**Sheets that contain iodine, ionisation energy, electron affinity and band gap**

Here are calculated ionisation energy, electron affinity and band gap for 7 sheets that contain iodine. The calculations were done with HSEsol in VASP 6.6.1. I used structures that had already been relaxed with PBEsol.

<table>
<tr><th>crystal</th><th>ionisation energy (eV)</th><th>electron affinity (eV)</th><th>band gap (eV)</th></tr>
<tr><td>GeSnPI</td><td>5.5</td><td>4.02</td><td>1.438</td></tr>
<tr><td>TlI</td><td>5.6</td><td>2.39</td><td>3.234</td></tr>
<tr><td>CrI3</td><td>6.4</td><td>4.24</td><td>2.116</td></tr>
<tr><td>RbI</td><td>6.4</td><td>1.45</td><td>4.965</td></tr>
<tr><td>KI</td><td>6.6</td><td>1.48</td><td>5.081</td></tr>
<tr><td>PbI2</td><td>6.9</td><td>3.72</td><td>3.192</td></tr>
<tr><td>NiI2O8</td><td>9.7</td><td>6.82</td><td>2.930</td></tr>
</table>

The largest band gap in the table belongs to KI (5.081 eV), the smallest to GeSnPI (1.438 eV). On the whole, electron affinity falls as band gap rises in this table, with some exceptions. NiI2O8 does not fit the trend. Compared with GeSnPI, its band gap is larger (2.930 eV against 1.438 eV), while its electron affinity is larger (6.82 eV against 4.02 eV).